Table of in-plane Young's modulus and mean nearest-neighbour distance for sheets that contain germanium

This table collects calculated values of in-plane Young's modulus and mean nearest-neighbour distance for 8 sheets that contain germanium. The calculations used PET-OMAD-S as implemented in UPET.

```
crystal,in-plane Young's modulus (N/m),mean nearest-neighbour distance (Å)
GeSb2Te4,55.40,2.951
GeSb2Te2Se2,59.74,2.842
GeSnTe2,30.82,2.805
Sc2GeTe2Se2,94.25,2.709
GeSb2S4,63.01,2.634
In2Ge2S5,88.12,2.595
GeSnS2,29.69,2.459
GeS,31.57,2.371
```

The mean nearest-neighbour distance does not follow the in-plane Young's modulus in any evident way. Of all crystals in the table, GeSb2Te4 has the largest mean nearest-neighbour distance, at 2.951 Å. The smallest mean nearest-neighbour distance belongs to GeS, at 2.371 Å.